For 7 crystals of space group P-4m2 that contain antimony, I computed the Poisson's ratio, elastic constant C13, transverse speed of sound and maximum zone-centre phonon frequency without LO shift with the unnamed plane-wave code at the PBEsol level, and the results are collected in the following table.

| crystal | Poisson's ratio | C13 (GPa) | transverse speed of sound (km/s) | max. phonon at Γ, no LO shift (cm⁻¹) |
|---|---|---|---|---|
| In2Ni2SnSb | 0.33 | 63 | 2.1 | 191.04 |
| Zr2AlSb3 | 0.22 | 57 | 3.1 | 289.08 |
| Zr2GaSb3 | 0.22 | 57 | 3.0 | 205.68 |
| In2Cu2SnSb | 0.40 | 51 | 1.4 | 161.87 |
| GaIn3Sb2As2 | 0.30 | 39 | 2.0 | 226.31 |
| Al2GaInSb4 | 0.27 | 38 | 2.3 | 322.77 |
| AlGaIn2Sb4 | 0.28 | 35 | 2.1 | 308.03 |

Where one crystal has a higher Poisson's ratio than another, its transverse speed of sound is in most cases lower. In2Ni2SnSb does not fit this tendency: its Poisson's ratio is higher than that of GaIn3Sb2As2 (0.33 against 0.30), yet its transverse speed of sound is higher (2.1 km/s against 2.0 km/s). Taking the 3 crystals that contain aluminium as a group, I obtain a mean Poisson's ratio of 0.26, against 0.31 for all other entries.